### Density and volume per atom, calculated for crystals of space group I-4m2

This brief covers 15 crystals of space group I-4m2. Their density and volume per atom were calculated with PET-MAD-S 1.6, run in UPET. Unlike the other columns, the mean atomic mass comes from the formula alone.

| crystal | density (g/cm³) | mean atomic mass (u) | volume per atom (Å³) |
|---|---|---|---|
| TiGeO4 | 4.7 | 30.7 | 11.0 |
| Al3Ga5N8 | 5.1 | 33.9 | 11.0 |
| YAlIn2N4 | 6.8 | 50.2 | 12.2 |
| LaYV2O8 | 4.4 | 38.1 | 14.2 |
| TiSi | 4.0 | 38.0 | 15.8 |
| Ti4SeC | 4.8 | 47.1 | 16.3 |
| TaSi | 10.5 | 104.5 | 16.6 |
| GeO2 | 3.4 | 34.9 | 17.0 |
| AlSb | 5.3 | 74.4 | 23.2 |
| MgGaCd | 4.9 | 68.8 | 23.2 |
| In3As2N | 6.0 | 84.7 | 23.4 |
| Zn4CdSe5 | 5.4 | 76.9 | 23.9 |
| ZrTiSe4 | 5.2 | 75.8 | 24.3 |
| Cd2HgS3 | 5.6 | 86.9 | 25.6 |
| Al3Sb2P | 3.7 | 59.2 | 26.3 |

Of all the entries, TaSi has the highest density, at 10.5 g/cm³. The lowest density, 3.4 g/cm³, is found for GeO2. Where the mean atomic mass is higher, the density is mostly higher too. Compare Al3Sb2P with Al3Ga5N8: the mean atomic mass is 59.2 u against 33.9 u, so higher for Al3Sb2P, while the density of Al3Sb2P is lower, 3.7 g/cm³ against 5.1 g/cm³. Although the atoms of Al3Sb2P are heavier, each occupies 26.3 Å³, against 11.0 Å³ in Al3Ga5N8. Since density is mean atomic mass divided by volume per atom, that makes Al3Sb2P the less dense.